Maximum gap near the Fermi level, change in volume per atom and substitution energy calculated for point defects in crystals that contain silicon

The table below gives the maximum gap near the Fermi level, change in volume per atom and substitution energy of 10 point defects in crystals that contain silicon. All values were obtained from LDA calculations carried out in CP2K.

```
crystal  crystal structure                      defect  max. gap near the Fermi level (eV)  change in volume (%)  substitution energy (eV)
SiGeO4                Cmmm  Ga-doped, cell of 24 atoms                                 3.2                   3.6                      4.54
Si7Ge                 P3m1  Sb-doped, cell of 32 atoms                                 0.2                   1.3                      0.97
Si3Ge2                  Cm  Sb-doped, cell of 30 atoms                                 0.4                   1.7                      0.97
SiPbC2                P3m1  Ge-doped, cell of 48 atoms                                 0.4                   0.5                      0.85
Si13Sn                  R3   B-doped, cell of 28 atoms                                 0.4                  -3.1                      0.82
Si7Ge6C                 R3  Al-doped, cell of 28 atoms                                 0.4                   0.7                      0.69
Si2GeSn                R3m   B-doped, cell of 28 atoms                                 0.3                  -3.0                      0.67
Si3Ge                 Pmma  Ga-doped, cell of 32 atoms                                 0.2                   0.5                      0.62
Si3Ge7                 R3m   P-doped, cell of 30 atoms                                 0.2                  -0.5                      0.49
Si3Ge5                P3m1  Al-doped, cell of 32 atoms                                 0.2                   0.4                      0.45
```

Values of the substitution energy range from 0.45 eV for Al-doped Si3Ge5 to 4.54 eV for Ga-doped SiGeO4. Crystals with a larger change in volume per atom generally have a higher substitution energy as well. The comparison of Ga-doped Si3Ge with B-doped Si13Sn runs counter to this trend. Although Ga-doped Si3Ge has the larger change in volume per atom of the two (0.5 % against -3.1 %), its substitution energy is lower (0.62 eV against 0.82 eV).